# Calculated Grüneisen parameter, elastic constant C12, longitudinal speed of sound and entropy at 298 K of crystals that contain chromium

The table lists the Grüneisen parameter, elastic constant C12, longitudinal speed of sound and entropy at 298 K of 11 crystals that contain chromium, calculated with PBEsol in VASP 6.6.1.

```
crystal,structure,Grüneisen parameter at 300 K,C12 (GPa),longitudinal speed of sound (km/s),entropy at 298 K (J/(K·mol of atoms))
TiCrC2,R-3m,2.1,172.0,10.133,15.24
CrB,I4_1/amd,1.5,199.2,10.050,13.15
CrSi2,P6_422,1.6,73.6,9.167,17.38
CrSi2,P6_222,1.6,73.7,9.167,17.38
Cr2B,I4/mcm,1.6,188.8,9.139,16.93
Cr3Si,Pm-3n,1.6,142.0,8.466,19.63
Cr3Ge,Pm-3n,1.7,143.4,7.410,23.23
Cr3Ga,Pm-3n,1.7,134.9,7.186,23.54
VCr,CsCl type,1.6,156.9,6.685,23.38
Cr3Sn,Pm-3n,1.9,144.0,6.355,26.87
CaCrO4,I4_1/amd,0.8,23.0,6.051,20.25
```

No crystal in the table exceeds the longitudinal speed of sound of TiCrC2 (10.133 km/s), and none falls below that of CaCrO4 (6.051 km/s). Longitudinal speed of sound and entropy at 298 K are negatively correlated in this set: crystals whose longitudinal speed of sound is higher mostly have a lower entropy at 298 K. One exception concerns Cr3Ga and CaCrO4. The longitudinal speed of sound is higher for Cr3Ga (7.186 km/s) than for CaCrO4 (6.051 km/s), whereas the entropy at 298 K is higher for Cr3Ga (23.54 J/(K·mol of atoms)) than for CaCrO4 (20.25 J/(K·mol of atoms)). For Cr3Si 8.466 km/s, Cr3Ge 7.410 km/s, Cr3Sn 6.355 km/s, where only one element changes down a group, each step brings a drop in the longitudinal speed of sound.